Table of mean nearest-neighbour distance, minimum optical phonon frequency, bulk modulus and maximum zone-centre phonon frequency without LO shift for crystals of space group Amm2

Listed below are 8 crystals of space group Amm2 with their mean nearest-neighbour distance, minimum optical phonon frequency, bulk modulus and maximum zone-centre phonon frequency without LO shift, as calculated with MACE-MPA-0 in MACE.

```
crystal	mean nearest-neighbour distance (Å)	min. optical phonon at Γ (cm⁻¹)	bulk modulus (GPa)	max. phonon at Γ, no LO shift (cm⁻¹)
FeRuP	2.253	91.09	223.49	420
Fe3CoNiPt	2.548	119.68	177.62	224
Ni2PdPt3Si3	2.395	26.10	158.97	412
Be3CoO4	1.658	80.38	158.17	845
ZrTiFe2H2	1.882	102.35	150.70	1184
Ba2TiRuO6	2.140	19.04	133.94	576
Y2Fe5Ni5	2.519	87.52	120.96	288
ScVSi2Ge2	2.561	95.39	100.58	362
```

The bulk modulus of a crystal here gave no useful indication of its mean nearest-neighbour distance. Although the bulk modulus of Ni2PdPt3Si3 (158.97 GPa) was close to that of Be3CoO4 (158.17 GPa), the mean nearest-neighbour distance differed markedly between them, 2.395 Å against 1.658 Å.

Some of these crystals exist only on paper, and calculations of this kind did not show whether all of them can be made.